The table lists the volume per atom and density of 7 crystals of space group P-3m1, calculated with PBE in the unnamed code.

\begin{tabular}{lrr}
\hline
crystal & volume per atom (Å³) & density (g/cm³) \\
\hline
In2Te2O & 35.79 & 4.6 \\
CdSe4 & 27.40 & 5.2 \\
GaIn5P6 & 20.55 & 5.6 \\
SiGe4 & 18.72 & 5.7 \\
Te & 35.76 & 5.9 \\
ZnIn2O6 & 11.53 & 6.3 \\
Cd5HgO6 & 13.78 & 8.6 \\
\hline
\end{tabular}

The calculated volume per atom was largest for In2Te2O (35.79 Å³) and smallest for ZnIn2O6 (11.53 Å³). Crystals with a higher density mostly had a smaller volume per atom. Against this tendency, the volume per atom of Te (35.76 Å³) was larger than that of GaIn5P6 (20.55 Å³), even though its density was higher (5.9 g/cm³ against 5.6 g/cm³). Te had more room per atom than GaIn5P6, yet it was denser. The reason was the mean atomic mass, which was 127.6 u for Te and 69.1 u for GaIn5P6.